**Minimum optical phonon frequency and mean nearest-neighbour distance computed for crystals of three elements**

Calculations with r2SCAN in the unnamed code give the minimum optical phonon frequency and mean nearest-neighbour distance of the 14 crystals of three elements shown in the table.

| crystal | structure | min. optical phonon at Γ (cm⁻¹) | mean nearest-neighbour distance (Å) |
|---|---|---|---|
| RuMo3N4 | P-6m2 | -219.1 | 2.1121 |
| Ge9Sn4C3 | P3m1 | 28.0 | 2.2487 |
| Li2PdSe2 | Immm | 31.2 | 2.4925 |
| Cd3SeS2 | P3m1 | 33.0 | 2.5683 |
| CuSbS2 | Pnma | 35.2 | 2.3276 |
| Cs3NbO8 | I-42m | 41.1 | 1.9017 |
| Ga4SbAs3 | Amm2 | 47.9 | 2.4772 |
| TaSi5Ge6 | C2 | 66.1 | 2.4181 |
| Ti3Ta3Al2 | R32 | 72.7 | 2.6359 |
| ZnSnO3 | C2/m | 77.3 | 1.9587 |
| AuPS4 | I-4 | 94.8 | 2.1130 |
| PtWMo2 | P4/mmm | 124.2 | 2.7812 |
| NbAlO4 | C2/m | 124.9 | 1.8586 |
| Sc4AlN5 | C2/m | 198.0 | 2.1758 |

Knowing the minimum optical phonon frequency of a crystal in this table says little about its mean nearest-neighbour distance. Reading down the mean nearest-neighbour distance column, the largest value is that of PtWMo2, 2.7812 Å, and the smallest value is that of NbAlO4, 1.8586 Å. The minimum optical phonon frequency hardly separates PtWMo2 (124.2 cm⁻¹) from NbAlO4 (124.9 cm⁻¹). The mean nearest-neighbour distance does: 2.7812 Å against 1.8586 Å. In the table, a negative phonon frequency denotes an imaginary frequency. Its presence shows that the structure is not stable in this form.